### Calculated defect formation energy, maximum atomic spin moment and gap between filled and empty levels, point defects in crystals that contain oxygen

Below are defect formation energy, maximum atomic spin moment and gap between filled and empty levels for 15 point defects in crystals that contain oxygen. All numbers come from our own r2SCAN calculations in GPAW.

| crystal | crystal structure | defect | defect formation energy (eV) | max. spin moment of an atom (μB) | gap between filled and empty levels (eV) |
|---|---|---|---|---|---|
| TiVO3 | R3c | O interstitial, cell of 41 atoms | -0.9 | 2.23 | 0.000 |
| LuYTa2O8 | C2 | Ta interstitial, cell of 25 atoms | 5.1 | 0.31 | 0.595 |
| TeO2 | P4_12_12 | F interstitial, cell of 25 atoms | -0.4 | 0.22 | 0.370 |
| Si3GeO8 | C2 | F interstitial, cell of 25 atoms | 0.4 | 0.44 | 1.428 |
| ZrHfGe2O8 | I-4 | F interstitial, cell of 25 atoms | 1.7 | 0.21 | 0.600 |
| YTaO4 | P2/c | Y-on-Ta antisite, cell of 24 atoms | 4.3 | 0.38 | 0.772 |
| ZrHfO4 | Pmn2_1 | Zr vacancy, cell of 23 atoms | 17.9 | 0.50 | 0.638 |
| SiGeO4 | P-42_1m | Si vacancy, cell of 23 atoms | 15.1 | 0.42 | 0.000 |
| Zr2SiGeO8 | I-4 | Zr vacancy (site 2 of 2), cell of 23 atoms | 17.6 | 0.47 | 0.218 |
| Sr3P2O8 | R-3m | Sr vacancy (6-fold site), cell of 51 atoms | 11.5 | 0.09 | 0.031 |
| Mg2Sn3O8 | P6_3mc | Mg vacancy (4-fold site), cell of 25 atoms | 9.0 | 0.41 | 0.717 |
| Zn2Ni3O8 | P6_3mc | Zn interstitial, cell of 27 atoms | -2.2 | 0.85 | 0.156 |
| Si3SnO8 | Cmmm | Si vacancy (site 1 of 2), cell of 23 atoms | 14.0 | 0.40 | 0.000 |
| MgV2O6 | C2/m | V vacancy, cell of 26 atoms | 11.7 | 0.65 | 0.000 |
| ZrHf3O8 | P-42m | Hf vacancy (site 1 of 2), cell of 23 atoms | 16.9 | 0.49 | 1.005 |

Comparing the gap between filled and empty levels with the maximum atomic spin moment across the table reveals no clear pattern. The maximum atomic spin moment is largest for the O interstitial in TiVO3 (2.23 μB) and smallest for the Sr vacancy in Sr3P2O8 (0.09 μB).

The energies listed are for neutral defects, where atoms move to or from the pure elements.